# Table of mean nearest-neighbour distance and density for crystals of four elements

We calculate the mean nearest-neighbour distance and density of 15 crystals of four elements. We use PBEsol and run the calculations in GPAW. The table below shows the results. The mean atomic mass is not a calculated result. It follows from the formula alone.

```
crystal	structure	mean nearest-neighbour distance (Å)	mean atomic mass (u)	density (g/cm³)
Sr3Sc2HfO9	P-3m1	2.21	45.02	5.439
Al2In2AsN3	Cm	2.03	50.07	5.442
KScHf2O6	I-42m	2.15	53.70	7.104
Al4GaInAs6	P3m1	2.48	61.83	4.321
Al5GaSb2As4	P3m1	2.49	62.32	4.148
BaCaHf2O6	P4/mmm	2.23	63.04	7.453
Ti3TaZn2Si2	Fmm2	2.72	63.94	7.268
Rb2VAsP	Immm	2.75	65.55	3.982
ZrSnPb2O6	Pmm2	2.12	72.03	8.550
TaNb5AsP5	Cm	2.52	72.94	7.668
Al2GaAu3S6	Cm	2.31	75.58	5.778
LiLaPbP2	Pmmm	2.68	83.00	6.470
TaW3Si7Ge	Imm2	2.62	83.47	10.013
CoNi2AuSn4	P2/m	2.54	106.02	9.826
TaAlW5Mo	R3m	2.70	152.89	16.135
```

At the top of the density scale stands TaAlW5Mo, with 16.135 g/cm³. At the bottom stands Rb2VAsP, with 3.982 g/cm³. The table shows a trend. The density is usually higher in crystals whose mean atomic mass is higher. An exception is Rb2VAsP against KScHf2O6: Rb2VAsP has the higher mean atomic mass of the two (65.55 u against 53.70 u), yet its density of 3.982 g/cm³ is lower than that of KScHf2O6 (7.104 g/cm³). Why is Rb2VAsP less dense than KScHf2O6 when its atoms are heavier? The volume per atom of Rb2VAsP is 27.3 Å³, while that of KScHf2O6 is 12.6 Å³. Since density is mass divided by volume per atom, this larger volume outweighs the larger mass.